**Crystals that contain oxygen and their Poisson's ratio, mean nearest-neighbour distance and longitudinal speed of sound**

The table lists 13 crystals that contain oxygen. For each, it gives the Poisson's ratio, mean nearest-neighbour distance and longitudinal speed of sound. All values were calculated with MACE-MPA-0 in MACE 0.3.16.

| crystal | structure | Poisson's ratio | mean nearest-neighbour distance (Å) | longitudinal speed of sound (km/s) |
|---|---|---|---|---|
| La2FeBiO6 | P-6m2 | 0.352 | 2.197 | 5.2 |
| Hf2TiO6 | Immm | 0.386 | 2.135 | 6.1 |
| Sn2As2O7 | Fd-3m | 0.294 | 2.114 | 6.5 |
| GaAu2BiO4 | P-3m1 | 0.409 | 2.104 | 3.5 |
| ScFeBi2O6 | R3 | 0.324 | 2.095 | 4.7 |
| TiRuSb2O6 | C2/m | 0.364 | 2.017 | 5.1 |
| Al3InO6 | R32 | 0.279 | 1.907 | 8.4 |
| SiGeSn2O8 | Cmm2 | 0.257 | 1.887 | 7.6 |
| HfSi2Ge2Sn3O16 | Pmm2 | 0.270 | 1.876 | 7.5 |
| ScInGe2O7 | C2 | 0.334 | 1.830 | 6.5 |
| Li3AlGa2O6 | P31m | 0.287 | 1.814 | 6.4 |
| Li3Al2GaO6 | P31m | 0.282 | 1.800 | 7.1 |
| ZnBe3O4 | I-42m | 0.262 | 1.709 | 8.9 |

The top value of the Poisson's ratio belongs to GaAu2BiO4: 0.409. The bottom value belongs to SiGeSn2O8: 0.257. A higher Poisson's ratio mostly goes with a lower longitudinal speed of sound. The link is not strict. Hf2TiO6 and ScFeBi2O6 break this trend. Hf2TiO6 has the higher Poisson's ratio of the two, 0.386 against 0.324. Yet its longitudinal speed of sound is higher: 6.1 km/s against 4.7 km/s. 3 of the crystals contain bismuth. Their mean Poisson's ratio is 0.362. For the others it is 0.301.